**Formation energy, mean nearest-neighbour distance and density computed for crystals that contain lead**

For 9 crystals that contain lead, the formation energy, mean nearest-neighbour distance and density were calculated at the SevenNet-0 level using SevenNet. The results are collected in the following table. Note on the columns: the mean atomic mass is obtained from the formula, not from the calculations.

| crystal | formation energy (eV/atom) | mean atomic mass (u) | mean nearest-neighbour distance (Å) | density (g/cm³) |
|---|---|---|---|---|
| Co2Pb3 (P-4c2) | 0.408 | 147.9 | 2.666 | 12.006 |
| ZrHf2SnPb4O12 (Amm2) | -2.281 | 79.4 | 2.147 | 9.033 |
| ScTaPb2O6 (Pmm2) | -2.397 | 73.6 | 2.095 | 8.636 |
| BaRu2PbO6 (Imm2) | -1.364 | 64.3 | 2.129 | 8.120 |
| Pb4TeSeS2 (Pmmm) | -0.485 | 137.4 | 3.072 | 7.617 |
| Pb6S5O (C2/m) | -0.572 | 118.3 | 2.797 | 7.514 |
| Cd2Pb3Te4Se (Cm) | -0.415 | 143.6 | 3.014 | 7.508 |
| Sn2Pb6Te5Se3 (Amm2) | -0.454 | 147.2 | 3.129 | 7.437 |
| Pb6SeS5 (P2/m) | -0.547 | 123.5 | 3.010 | 7.431 |

A higher formation energy mostly goes with a higher mean atomic mass in this table. The trend does not hold for every pair. BaRu2PbO6 has the higher formation energy (-1.364 eV/atom against -2.281 eV/atom), yet its mean atomic mass is lower than that of ZrHf2SnPb4O12 (64.3 u against 79.4 u). The 4 crystals that contain oxygen have a mean formation energy of -1.653 eV/atom. The others have a mean of -0.299 eV/atom.